# Progress table: shear modulus, transverse speed of sound, density and formation energy of crystals that contain sulfur

The table below lists the shear modulus, transverse speed of sound, density and formation energy I have calculated so far for 7 crystals that contain sulfur, using PBE in CP2K.

```
crystal	structure	shear modulus (GPa)	transverse speed of sound (km/s)	density (g/cm³)	formation energy (eV/atom)
LiScS2	R-3m	37	3.723	2.67	-1.8296
Ge4TeS3	Pm-3m	45	3.068	4.78	-0.1257
SrS	rock salt	33	3.068	3.52	-2.1385
LaSc2S4Br	P4/mmm	15	2.240	3.05	-1.9241
LiGaS2	R3m	15	2.147	3.18	-0.8813
ZnCdHgS3	P3m1	20	1.917	5.35	-0.5320
LaNi2PbS6	Fm-3m	13	1.521	5.67	-0.5698
```

On the whole, a higher transverse speed of sound is mostly found in the crystals whose shear modulus is higher. I note an exception in ZnCdHgS3 compared with LaSc2S4Br: its shear modulus is higher (20 GPa versus 15 GPa), while its transverse speed of sound is lower (1.917 km/s versus 2.240 km/s). LiScS2 comes out with the highest transverse speed of sound in the table, 3.723 km/s, while the lowest transverse speed of sound, 1.521 km/s, belongs to LaNi2PbS6.